What follows is a table of 12 crystals that contain calcium together with their shear modulus and elastic constant C12, each value calculated with SevenNet-l3i5 in SevenNet 0.13.0.

| crystal | structure | shear modulus (GPa) | C12 (GPa) |
|---|---|---|---|
| SrCaSn2O6 | P4/mmm | 82.86 | 79 |
| Ca2ZrSnO6 | P4/mmm | 80.83 | 133 |
| SrCa3O4 | R-3m | 63.25 | 55 |
| Ca2ZrPbO6 | P4/mmm | 62.88 | 116 |
| SrCaRu2O6 | P4/mmm | 51.01 | 122 |
| CaTaNO2 | P4mm | 44.14 | 81 |
| Ca2MgZn3O6 | R3 | 29.45 | 78 |
| CaGaO | P4/nmm | 29.21 | 54 |
| Ca3AuN | Pm-3m | 28.14 | 30 |
| SrCaCu2S4 | P4/mmm | 22.40 | 62 |
| CaPd2AsP | P4mm | 21.71 | 70 |
| Ca5Te4O | I4/mmm | 18.49 | 29 |

Among all entries, Ca2ZrSnO6 shows the highest elastic constant C12 and Ca5Te4O the lowest elastic constant C12, with values of 133 GPa and 29 GPa respectively. In general, a higher elastic constant C12 goes along with a higher shear modulus in these crystals, with some exceptions. One exception is SrCaRu2O6 compared with SrCaSn2O6. Although the elastic constant C12 of SrCaRu2O6 is higher, at 122 GPa against 79 GPa, its shear modulus of 51.01 GPa is lower than the 82.86 GPa of SrCaSn2O6. Likewise, CaTaNO2 has a higher elastic constant C12 than SrCa3O4 (81 GPa against 55 GPa), and still the shear modulus of CaTaNO2 is lower, with 44.14 GPa compared with 63.25 GPa. For SrCaSn2O6 and Ca2MgZn3O6, the elastic constant C12 is almost equal, at 79 GPa and 78 GPa, whereas the shear modulus is clearly different, at 82.86 GPa and 29.45 GPa.

Calculations of this kind do not show whether all of these crystals can be made, and some of them exist only on paper.